Crystals of space group Pnma that contain selenium and their band gap and volume per atom

The table lists the band gap and volume per atom of 9 crystals of space group Pnma that contain selenium. All values were calculated with PBEsol in the unnamed code.

```
crystal   band gap (eV)  volume per atom (Å³)
TiSe                0.0                  16.8
CuPSe               0.0                  18.9
BaFe2Se3            0.0                  22.7
TlAgSe              0.4                  23.4
Bi2SeS2             0.9                  25.3
BaZrSe3             0.3                  26.4
Bi2Se2S             1.1                  26.7
Bi2Se3              0.9                  27.4
In2Se3              0.8                  30.5
```

There is a positive tendency. Where the volume per atom is larger, the band gap is mostly larger too. Not every pair fits. For In2Se3 the volume per atom is 30.5 Å³ and the band gap is 0.8 eV. For Bi2Se2S they are 26.7 Å³ and 1.1 eV. The band gap of In2Se3 is smaller, although its volume per atom is larger.